# Density of states near the Fermi level and volume per atom in a set of crystals that contain lanthanum

This table covers density of states near the Fermi level and volume per atom for 15 crystals that contain lanthanum. The numbers come from calculations. They were run in GPAW 26.7.0 with LDA. The mean atomic mass is not a calculated result. It follows from the formula.

| crystal | structure | mean atomic mass (u) | DOS within 0.2 eV of the Fermi level (states/eV per atom) | volume per atom (Å³) |
|---|---|---|---|---|
| LaAg | CsCl type | 123.39 | 1.04 | 25.516 |
| LaZn | CsCl type | 102.14 | 0.98 | 24.198 |
| RbLi4La | P6/mmm | 42.02 | 0.87 | 33.033 |
| LaGe2 | P6/mmm | 94.72 | 0.70 | 22.683 |
| LaYAl4 | F-43m | 55.96 | 0.67 | 20.363 |
| La2GaCdAg4 | R-3m | 111.43 | 0.54 | 21.070 |
| LaTl3 | Cu3Au type | 188.01 | 0.53 | 26.447 |
| LaRh2 | cubic Laves | 114.91 | 0.46 | 17.831 |
| LaNiPtSi2 | I4mm | 89.77 | 0.43 | 16.720 |
| LaZn5 | P6/mmm | 77.63 | 0.40 | 16.653 |
| LaC2 | I4/mmm | 54.31 | 0.33 | 16.149 |
| LiLaGa3 | I-4m2 | 71.00 | 0.30 | 18.958 |
| LaCu2Ge2 | I4/mmm | 82.25 | 0.28 | 17.150 |
| LaGa3Cu | I-4m2 | 82.33 | 0.27 | 18.119 |
| LaB2C2 | P4/mbm | 36.91 | 0.19 | 11.112 |

The density of states near the Fermi level and the volume per atom tend to rise together. A higher density of states near the Fermi level usually comes with a larger volume per atom. Some crystals may not follow. Not every pair fits. LaZn5 has the higher density of states near the Fermi level, 0.40 states/eV per atom compared with 0.27 states/eV per atom for LaGa3Cu. Its volume per atom, 16.653 Å³, is smaller than the 18.119 Å³ of LaGa3Cu.